### Density, bulk modulus and shear modulus for crystals that contain silver

For 7 crystals that contain silver, the density, bulk modulus and shear modulus were calculated in UPET with PET-OMat-S. The results are tabulated here.

```
crystal                density (g/cm³)  bulk modulus (GPa)  shear modulus (GPa)
AgMo7 (C2/m)                    10.142                 225                84.84
NiAg2Sn (Pmn2_1)                 9.599                  98                18.97
NiCu2Ag (Pmm2)                   9.325                 136                42.02
AgSb (P4/mmm)                    8.270                  64                 8.24
Zr2Ti2CuAg (P4mm)                6.751                 101                34.15
Li2Ag2Sn2Sb3As (Fmm2)            5.545                  40                13.35
InAgSe2 (P3m1)                   5.394                  41                11.73
```

A higher bulk modulus mostly goes with a higher density in this table. NiCu2Ag runs against this: its bulk modulus is higher than that of NiAg2Sn (136 GPa against 98 GPa), yet its density is lower (9.325 g/cm³ against 9.599 g/cm³).